## Comparing mean nearest-neighbour distance, density of states near the Fermi level and Fermi velocity across crystals of space group P-6m2

Below are 9 crystals of space group P-6m2. Their mean nearest-neighbour distance, density of states near the Fermi level and Fermi velocity come from calculations with PBE in SIESTA. We did not calculate the mean atomic mass. It comes directly from the formula of each crystal.

<table>
<tr><th>crystal</th><th>mean atomic mass (u)</th><th>mean nearest-neighbour distance (Å)</th><th>DOS within 0.2 eV of the Fermi level (states/eV per atom)</th><th>mean Fermi velocity (×10⁵ m/s)</th></tr>
<tr><td>TiTaN2</td><td>64.2</td><td>2.17</td><td>0.46</td><td>3.76</td></tr>
<tr><td>HfTaN2</td><td>96.9</td><td>2.23</td><td>0.33</td><td>4.91</td></tr>
<tr><td>HfNbN2</td><td>74.9</td><td>2.24</td><td>0.35</td><td>4.56</td></tr>
<tr><td>ZrTaN2</td><td>75.0</td><td>2.24</td><td>0.37</td><td>4.51</td></tr>
<tr><td>Co2PI</td><td>68.9</td><td>2.42</td><td>0.83</td><td>2.79</td></tr>
<tr><td>AlGaSbN</td><td>58.1</td><td>2.51</td><td>0.52</td><td>3.68</td></tr>
<tr><td>TiMoSi2</td><td>50.0</td><td>2.59</td><td>0.47</td><td>3.97</td></tr>
<tr><td>CdCu2Sn</td><td>89.6</td><td>2.60</td><td>0.46</td><td>9.56</td></tr>
<tr><td>Re3Mo</td><td>163.6</td><td>2.75</td><td>1.04</td><td>3.98</td></tr>
</table>

There is a trend in the table. Crystals with a higher density of states near the Fermi level tend to have a larger mean nearest-neighbour distance. Co2PI and CdCu2Sn go against this trend. The density of states near the Fermi level of Co2PI is higher (0.83 states/eV per atom against 0.46 states/eV per atom). But its mean nearest-neighbour distance is smaller (2.42 Å against 2.60 Å).